## Calculated density of states near the Fermi level and product of resistivity and mean free path of crystals that contain aluminium

Listed are 6 crystals that contain aluminium with their density of states near the Fermi level and product of resistivity and mean free path, as calculated by r2SCAN in VASP. Relaxation of the structures had been carried out beforehand with PBEsol. Mean atomic masses are given for reference and were obtained from the formulae, not from the calculations.

| crystal | structure | DOS within 0.2 eV of the Fermi level (states/eV per atom) | mean atomic mass (u) | resistivity × mean free path (×10⁻¹⁶ Ω m²) |
|---|---|---|---|---|
| Al2CoCu | Heusler | 0.507 | 44.1 | 7.88 |
| TaAl2 | I4/mmm | 0.621 | 78.3 | 8.49 |
| TiAlNiIr | P4mm | 0.693 | 81.4 | 9.37 |
| TiAl2 | I4/mmm | 0.459 | 33.9 | 13.13 |
| TiAlNiRu | P4mm | 0.325 | 58.7 | 17.25 |
| AlRh | CsCl type | 0.235 | 64.9 | 17.50 |

The largest product of resistivity and mean free path in the table is found for AlRh (17.50 ×10⁻¹⁶ Ω m²), the smallest for Al2CoCu (7.88 ×10⁻¹⁶ Ω m²). The product of resistivity and mean free path and the density of states near the Fermi level tend to move in opposite directions, a larger product of resistivity and mean free path usually being accompanied by a lower density of states near the Fermi level. The tendency does not hold for TiAlNiIr compared with Al2CoCu. With product of resistivity and mean free path values of 9.37 ×10⁻¹⁶ Ω m² and 7.88 ×10⁻¹⁶ Ω m², their densities of states near the Fermi level are 0.693 states/eV per atom and 0.507 states/eV per atom, so the density of states near the Fermi level of TiAlNiIr is higher.